# Films that contain chlorine: surface energy and minimum direct gap

Each of the 18 films that contain chlorine in the table was calculated with PBEsol in GPAW, and the table gives the resulting surface energy and minimum direct gap.

```json
[
  {"crystal": "KCl(110)", "crystal structure": "rock salt", "film": "11.0 Å", "surface energy (J/m²)": 0.28, "minimum direct gap (eV)": 4.427},
  {"crystal": "GeSnPCl(11-20)", "crystal structure": "R3m", "film": "7.8 Å", "surface energy (J/m²)": 0.36, "minimum direct gap (eV)": 0.536},
  {"crystal": "Rb4HCl3(110)", "crystal structure": "P4/mmm", "film": "16.2 Å", "surface energy (J/m²)": 0.10, "minimum direct gap (eV)": 3.167},
  {"crystal": "Sr2CN2Cl2(010)", "crystal structure": "C2/m", "film": "8.5 Å", "surface energy (J/m²)": 0.44, "minimum direct gap (eV)": 3.335},
  {"crystal": "CsAgCl2(001)", "crystal structure": "Cmcm", "film": "11.1 Å", "surface energy (J/m²)": 0.15, "minimum direct gap (eV)": 2.692},
  {"crystal": "CaCl2(010)", "crystal structure": "Pnnm", "film": "9.6 Å", "surface energy (J/m²)": 0.28, "minimum direct gap (eV)": 5.301},
  {"crystal": "Na2MgCl4(100)", "crystal structure": "Pbam", "film": "6.9 Å", "surface energy (J/m²)": 0.33, "minimum direct gap (eV)": 4.112},
  {"crystal": "AgCl(10-10)", "crystal structure": "wurtzite", "film": "14.6 Å", "surface energy (J/m²)": 0.00, "minimum direct gap (eV)": 1.403},
  {"crystal": "Rb2CdCl4(100)", "crystal structure": "I4/mmm", "film": "13.0 Å", "surface energy (J/m²)": 0.17, "minimum direct gap (eV)": 3.331},
  {"crystal": "CsSrCl3(110)", "crystal structure": "Cmcm", "film": "4.1 Å", "surface energy (J/m²)": 0.28, "minimum direct gap (eV)": 4.245},
  {"crystal": "TlBiCl4(010)", "crystal structure": "Cmmm", "film": "5.1 Å", "surface energy (J/m²)": 0.04, "minimum direct gap (eV)": 2.357},
  {"crystal": "Li2AgCl3(010)", "crystal structure": "Immm", "film": "10.5 Å", "surface energy (J/m²)": 0.16, "minimum direct gap (eV)": 2.982},
  {"crystal": "Rb2LiRhCl6(10-10)", "crystal structure": "P-3m1", "film": "17.9 Å", "surface energy (J/m²)": 0.11, "minimum direct gap (eV)": 1.648},
  {"crystal": "NaClO4(001)", "crystal structure": "Cmcm", "film": "7.1 Å", "surface energy (J/m²)": 0.10, "minimum direct gap (eV)": 6.083},
  {"crystal": "Li3ICl2(100)", "crystal structure": "I4/mmm", "film": "7.8 Å", "surface energy (J/m²)": 0.17, "minimum direct gap (eV)": 3.276},
  {"crystal": "AgBi2S3Cl(010)", "crystal structure": "P2_1/m", "film": "7.9 Å", "surface energy (J/m²)": 0.40, "minimum direct gap (eV)": 0.949},
  {"crystal": "K3Na2Cl5(100)", "crystal structure": "Immm", "film": "8.3 Å", "surface energy (J/m²)": 0.29, "minimum direct gap (eV)": 4.306},
  {"crystal": "K2MgCl4(100)", "crystal structure": "I4/mmm", "film": "9.8 Å", "surface energy (J/m²)": 0.18, "minimum direct gap (eV)": 4.897}
]
```

Sorting the crystals by minimum direct gap does not bring any clear order into their surface energies. In surface energy, the table spans from AgCl(10-10), at 0.00 J/m², up to Sr2CN2Cl2(010), at 0.44 J/m². Although the minimum direct gap of Sr2CN2Cl2(010) (3.335 eV) is close to that of Rb2CdCl4(100) (3.331 eV), the two differ noticeably in surface energy, with 0.44 J/m² against 0.17 J/m².